Defect formation energy and gap between filled and empty levels of point defects in crystals that contain tin

Below are 7 point defects in crystals that contain tin with their defect formation energy and gap between filled and empty levels, all computed with PBE+D3(BJ) using SIESTA.

\begin{tabular}{lrrrr}
\hline
crystal & crystal structure & defect & defect formation energy (eV) & gap between filled and empty levels (eV) \\
\hline
SnSiO4 & Cmmm & Si-on-Sn antisite, −1.5\% biaxial strain in the (010) plane, cell of 24 atoms & -3.913 & 2.1 \\
SnPbI2Br2 & R3m & Br-on-I antisite (next to 3 Sn), cell of 24 atoms & -0.158 & 2.1 \\
GeSn3O8 & P2/m & Ge-on-Sn antisite (site 2 of 2), cell of 24 atoms & 0.446 & 0.1 \\
ZnSn3O4 & P-1 & Zn-on-Sn antisite (site 2 of 3), cell of 32 atoms & 0.757 & 1.0 \\
SnSeS & P2\_1/m & Se interstitial, +1.6\% biaxial strain in the (100) plane, cell of 25 atoms & 1.331 & 0.6 \\
Sn2Se3S & P3m1 & S-on-Sn antisite (next to 6 Se), cell of 24 atoms & 1.707 & 0.4 \\
SnSe2 & CdI2 type & Se interstitial, cell of 28 atoms & 2.690 & 0.0 \\
\hline
\end{tabular}

A higher defect formation energy generally goes with a smaller gap between filled and empty levels here, though not in every case. The tendency fails for the Se interstitial in SnSeS compared with the Ge-on-Sn antisite in GeSn3O8. Its defect formation energy is higher (1.331 eV against 0.446 eV), but its gap between filled and empty levels is larger (0.6 eV against 0.1 eV). The 3 crystals that contain selenium have a mean gap between filled and empty levels of 0.3 eV, the others one of 1.3 eV. The energies refer to neutral defects and to atoms taken from or returned to the pure elements.